### Band gap and density across crystals that contain oxygen, computed values

For 10 crystals that contain oxygen we computed the band gap and density with r2SCAN+rVV10+SOC in the unnamed code, and the results are collected in the table.

```
crystal    structure  band gap (eV)  density (g/cm³)
WO2         P6_3/mmc          1.182             10.6
Ta2O5           C2/c          3.671              8.9
PbTiO3          P4mm          2.020              7.9
PbSb2O6        P-31m          2.422              7.0
BaTiO3          P4mm          2.232              6.1
CaSnO3           R-3          3.793              5.2
SrTiO3          P4mm          2.265              5.1
TiGeO3          P4mm          1.880              4.5
CaTiO3          P4mm          2.575              3.9
H2C6S2I2O        P-1          0.000              3.1
```

In the density column the two ends are WO2 and H2C6S2I2O: WO2 has the highest density with 10.6 g/cm³, and H2C6S2I2O the lowest density with 3.1 g/cm³. The band gap does not follow the density in any clear way across these crystals.